# Band gaps in a set of crystals that contain oxygen

The table below lists band gaps for 13 crystals that contain oxygen, calculated with r2SCAN+rVV10 in VASP. Structural relaxation was done beforehand with PBE. The mean atomic mass is not a calculated result. It follows directly from the formula.

```
crystal    structure  band gap (eV)  mean atomic mass (u)
TiWO2            P-6          0.000                    66
SrNbO3          Imma          0.000                    46
Eu3GaO         Pm-3m          0.000                   108
Hf2TiNbO8      P-4m2          0.000                    52
MnO2          P4_2nm          0.969                    29
ZnSnO3          C2/m          1.145                    46
BaSrTi2O6         Pm          2.532                    42
ZrHfTi2O8       C222          2.604                    41
TiO2          P3_221          3.784                    27
Sr2HfSnO6      Fm-3m          4.451                    57
ZrSi2O6         C222          5.403                    27
Al2O3           Ia-3          5.983                    20
SiO2          C222_1          6.007                    20
```

In most pairs of crystals, the one with the larger band gap has the lower mean atomic mass. The tendency does not hold for Sr2HfSnO6 and MnO2. Although Sr2HfSnO6 has the larger band gap, 4.451 eV compared with 0.969 eV, its mean atomic mass of 57 u is higher than the 29 u of MnO2.